We calculated the gap between filled and empty levels and defect formation energy of 6 point defects in crystals that contain gallium with PBEsol as implemented in Quantum ESPRESSO, and the table that follows reports the values obtained.

<table>
<tr><th>crystal</th><th>crystal structure</th><th>defect</th><th>gap between filled and empty levels (eV)</th><th>defect formation energy (eV)</th></tr>
<tr><td>AlGa6InN8</td><td>Pm</td><td>N vacancy (site 8 of 8), cell of 31 atoms</td><td>0.00</td><td>4.04</td></tr>
<tr><td>Al3Ga2InP6</td><td>Cm</td><td>Al vacancy (site 3 of 3), cell of 35 atoms</td><td>0.00</td><td>3.69</td></tr>
<tr><td>GaAs</td><td>wurtzite</td><td>Ga-on-As antisite, cell of 36 atoms</td><td>0.00</td><td>2.47</td></tr>
<tr><td>Al5GaP6</td><td>P31m</td><td>Ga-on-Al antisite (site 1 of 2), cell of 36 atoms</td><td>1.60</td><td>0.37</td></tr>
<tr><td>AlGa2P3</td><td>I-4m2</td><td>Ga-on-Al antisite, cell of 30 atoms</td><td>1.49</td><td>0.33</td></tr>
<tr><td>Ga2InN3</td><td>P3m1</td><td>Ga-on-In antisite (site 1 of 2), cell of 36 atoms</td><td>0.60</td><td>-1.51</td></tr>
</table>

- As a rule, though not without exceptions, the crystals with a larger gap between filled and empty levels are those with a lower defect formation energy.
- One pair that departs from this trend is the Ga-on-Al antisite in Al5GaP6 and the Ga-on-In antisite in Ga2InN3. Although the gap between filled and empty levels of the Ga-on-Al antisite in Al5GaP6 is larger (1.60 eV compared with 0.60 eV), its defect formation energy of 0.37 eV is higher than the -1.51 eV found for the Ga-on-In antisite in Ga2InN3.
- For the 3 crystals that contain indium, the mean gap between filled and empty levels is 0.20 eV, and for all other crystals in the table it is 1.03 eV.

All defects considered are neutral, with energies given for atoms exchanged with the pure elements.